The table below lists the shear modulus, transverse speed of sound and density of 15 crystals that contain oxygen, calculated with PBE in VASP.

```
crystal,structure,shear modulus (GPa),transverse speed of sound (km/s),density (g/cm³)
Mg3ZnO4,R-3m,95,4.699,4.3
MgTiO3,R3c,77,4.499,3.8
SnSiO3,cubic perovskite,117,4.293,6.3
NaLiNb2O4,P-3m1,98,4.207,5.6
YAl2InO6,R3,76,3.822,5.2
LaLuAl2O6,R3,104,3.814,7.1
CaTiSO2,P3m1,44,3.519,3.5
Sr4MgZnB4O12,C2/m,47,3.294,4.3
Ba2TiO4,I4/mmm,55,3.070,5.8
TaBi2SbO8,Immm,59,2.711,8.0
MnZnSO,P3m1,27,2.553,4.2
NaLaSO,P4/nmm,25,2.422,4.3
Y2Te2O,P-6m2,21,1.985,5.3
La2LuYO6,P3m1,25,1.900,7.1
LiCuO,Cmme,10,1.629,3.8
```

At 117 GPa, the shear modulus of SnSiO3 is the highest in the set. At the other end, LiCuO has a shear modulus of 10 GPa. There is a broad tendency for a higher transverse speed of sound to go with a higher shear modulus.

Compare MgTiO3 with LaLuAl2O6: the former has the higher transverse speed of sound, at 4.499 km/s against 3.814 km/s, but its shear modulus of 77 GPa is lower than the 104 GPa of LaLuAl2O6. CaTiSO2 and TaBi2SbO8 provide a further counter-example. The transverse speed of sound is higher for CaTiSO2 than for TaBi2SbO8, at 3.519 km/s and 2.711 km/s respectively, whereas the shear modulus of CaTiSO2 (44 GPa) is lower than that of TaBi2SbO8 (59 GPa). For the 3 entries that contain sulfur, the mean shear modulus comes to 32 GPa. For all other entries it is 65 GPa.

The densities here are likely to be slightly too low, since PBE usually gives volumes a little larger than measured.